Summary of densities of states near the Fermi level across crystals that contain nitrogen

Calculated densities of states near the Fermi level for 17 crystals that contain nitrogen are tabulated here. Method: revTPSS, program: VASP 6.6.1. Before these runs, all structures were relaxed using r2SCAN. Only the mean atomic mass is not computed here. It is derived from the formula.

```
crystal            DOS within 0.2 eV of the Fermi level (states/eV per atom)  mean atomic mass (u)
Ta2W3N5 (Cm)                                                           0.424                 98.35
In4Sb2PN (R3m)                                                         0.154                 93.47
TaWMoN3 (Amm2)                                                         0.461                 83.79
AlIn3Sb2N2 (Cmm2)                                                      0.267                 80.37
HfMoN2 (P-3m1)                                                         0.280                 75.61
HfTaNb2N4 (P2/m)                                                       0.393                 75.16
Ga4Sb2PN (R3m)                                                         0.139                 70.92
AlIn2SbN2 (I-4m2)                                                      0.310                 67.73
Hf2Ti2CN3 (Cm)                                                         0.352                 63.34
Ga3InSbN3 (Cm)                                                         0.170                 60.97
HfAlCN (R3m)                                                           0.041                 57.87
NbN (NiAs type)                                                        0.192                 53.46
HfTi2V2N5 (R-3m)                                                       0.495                 44.61
ZrV4N5 (Immm)                                                          0.681                 36.50
ZrAlCN (R3m)                                                           0.048                 36.06
Ti3N2 (R-3c)                                                           0.421                 34.32
Ti3VN4 (Pm-3m)                                                         0.561                 31.32
```

The density of states near the Fermi level ranges from 0.041 states/eV per atom for HfAlCN to 0.681 states/eV per atom for ZrV4N5. No clear link between the density of states near the Fermi level and the mean atomic mass is visible here.

Ta2W3N5 (density of states near the Fermi level 0.424 states/eV per atom, mean atomic mass 98.35 u) and Ti3N2 (density of states near the Fermi level 0.421 states/eV per atom, mean atomic mass 34.32 u) match in density of states near the Fermi level but not in mean atomic mass. Of the entries, 3 contain vanadium. Their density of states near the Fermi level averages 0.579 states/eV per atom, that of the others 0.261 states/eV per atom.